**Ionisation energy, minimum direct gap and electron affinity across a set of films with (10-10) faces**

The table below lists the ionisation energy, minimum direct gap and electron affinity of 17 films with (10-10) faces, which I calculated with LDA in CP2K 2026.2. The geometries came from an earlier relaxation with PBE.

| crystal | crystal structure | film | ionisation energy (eV) | minimum direct gap (eV) | electron affinity (eV) |
|---|---|---|---|---|---|
| ScInO3(10-10) | P6_3/mmc | 6.0 Å | 6.44 | 1.58 | 5.108 |
| Al5InN6(10-10) | P31m | 9.6 Å | 6.28 | 2.39 | 3.894 |
| ZnO(10-10) | wurtzite | 8.5 Å | 6.24 | 1.02 | 5.223 |
| MgTe(10-10) | wurtzite | 16.0 Å | 6.15 | 2.18 | 3.969 |
| Mg6Te2SeS3(10-10) | P31m | 6.4 Å | 6.11 | 2.44 | 3.672 |
| GaN(10-10) | wurtzite | 8.4 Å | 6.03 | 1.55 | 4.569 |
| Zn3Si2GeN6(10-10) | P31m | 9.4 Å | 5.56 | 0.79 | 4.770 |
| Al3In3Sb2AsP3(10-10) | P31m | 6.3 Å | 5.29 | 0.89 | 4.757 |
| BP(10-10) | wurtzite | 13.8 Å | 5.20 | 1.49 | 4.696 |
| PbS(10-10) | P6_3mc | 10.7 Å | 5.20 | 0.64 | 4.563 |
| Ga6Sb3AsP2(10-10) | P31m | 6.2 Å | 5.20 | 0.90 | 4.772 |
| TiSiC2(10-10) | P6_3mc | 8.4 Å | 5.16 | 0.63 | 4.571 |
| SiC(10-10) | P6_3mc | 8.0 Å, H-capped | 4.98 | 2.79 | 2.189 |
| Si(10-10) | P6_3/mmc | 10.0 Å, H-capped | 4.54 | 0.82 | 3.722 |
| Sc2AlN3(10-10) | P-3m1 | 8.1 Å | 4.26 | 0.79 | 3.534 |
| Sc2InN3(10-10) | P-3m1 | 8.4 Å | 4.12 | 0.36 | 3.816 |
| Na3Sb(10-10) | P6_3/mmc | 4.6 Å | 3.02 | 0.41 | 2.604 |

There was a general tendency for a higher ionisation energy to go with a larger minimum direct gap. This did not hold for ZnO(10-10) compared with SiC(10-10). With a higher ionisation energy of 6.24 eV against 4.98 eV, ZnO(10-10) still had a smaller minimum direct gap, 1.02 eV against 2.79 eV. ZnO(10-10) and MgTe(10-10) had nearly the same ionisation energy (6.24 eV and 6.15 eV) but clearly different minimum direct gap: 1.02 eV against 2.18 eV. Of all the crystals in the table, SiC(10-10) came out with the largest minimum direct gap, 2.79 eV, while Sc2InN3(10-10) came out with the smallest minimum direct gap, 0.36 eV.